**Crystals that contain oxygen: minimum direct gaps**

Calculated minimum direct gaps of 16 crystals that contain oxygen. Method G0W0@PBEsol, program VASP. Structures were relaxed beforehand with PBEsol. Mean atomic mass follows from the formula, not from the calculations.

```
crystal	minimum direct gap (eV)	mean atomic mass (u)
Ba2ZrO4 (I4/mmm)	4.937	61.4
KScHf2O6 (Amm2)	6.081	53.7
NaInW2O8 (P2)	4.626	52.8
SrO (rock salt)	5.131	51.8
Sc2BiClO4 (P4/mmm)	3.966	49.8
BaTiO3 (cubic perovskite)	3.310	46.6
Y2O3 (P-3m1)	6.152	45.2
AlGaIn2O6 (P-6m2)	3.810	42.2
K2TaVO6 (Fm-3m)	1.502	40.6
HgSiH2O4 (Pm)	2.536	36.8
NaLaTi2O6 (P4/mmm)	3.803	35.4
ScAlCu2O4 (P-3m1)	3.535	32.9
MgZnO2 (R-3m)	4.963	30.4
TiO2 (Pnma)	5.370	26.6
MgO (P4_2/mnm)	5.673	20.2
SiO2 (C222_1)	8.791	20.0
```

SiO2 tops the table in minimum direct gap with 8.791 eV, and K2TaVO6 comes last with 1.502 eV. Minimum direct gap shows no clear dependence on mean atomic mass among these crystals. These calculations do not show whether all of these crystals can be made. Some exist only on paper.